We calculated the Debye temperature, Poisson's ratio and maximum zone-centre phonon frequency without LO shift of 9 crystals that contain strontium. The method was PET-MAD-S 1.6. The program was UPET. The results are collected in the table below.

| crystal | structure | elastic Debye temperature (K) | Poisson's ratio | max. phonon at Γ, no LO shift (cm⁻¹) |
|---|---|---|---|---|
| SrW2O6 | C2/m | 359.9 | 0.3078 | 768 |
| SrZrAs2 | R-3m | 341.2 | 0.2060 | 209 |
| Sr2Li2AsP | Pmm2 | 321.1 | 0.2336 | 404 |
| BaSrBrN | R3m | 246.1 | 0.2614 | 356 |
| SrZr2PbS6 | Pmm2 | 237.4 | 0.3303 | 412 |
| Sr2CdPt | R3m | 147.5 | 0.3483 | 165 |
| SrLa | WC type | 137.8 | 0.2520 | 103 |
| RbSrBi | Imm2 | 134.4 | 0.2656 | 111 |
| SrLa | R-3m | 128.8 | 0.2794 | 105 |

Let us start with the maximum zone-centre phonon frequency without LO shift. SrW2O6 has the highest maximum zone-centre phonon frequency without LO shift in the table, at 768 cm⁻¹. SrLa (WC type) has the lowest, at 103 cm⁻¹. The maximum zone-centre phonon frequency without LO shift and the Debye temperature tend to move together. Where the maximum zone-centre phonon frequency without LO shift is higher, the Debye temperature is usually higher too. A few crystals may not follow this. Here is one exception. The maximum zone-centre phonon frequency without LO shift of SrZr2PbS6 is 412 cm⁻¹, and that of SrZrAs2 is 209 cm⁻¹. So SrZr2PbS6 has the higher maximum zone-centre phonon frequency without LO shift. But the Debye temperature of SrZr2PbS6 is lower: 237.4 K, compared with 341.2 K for SrZrAs2.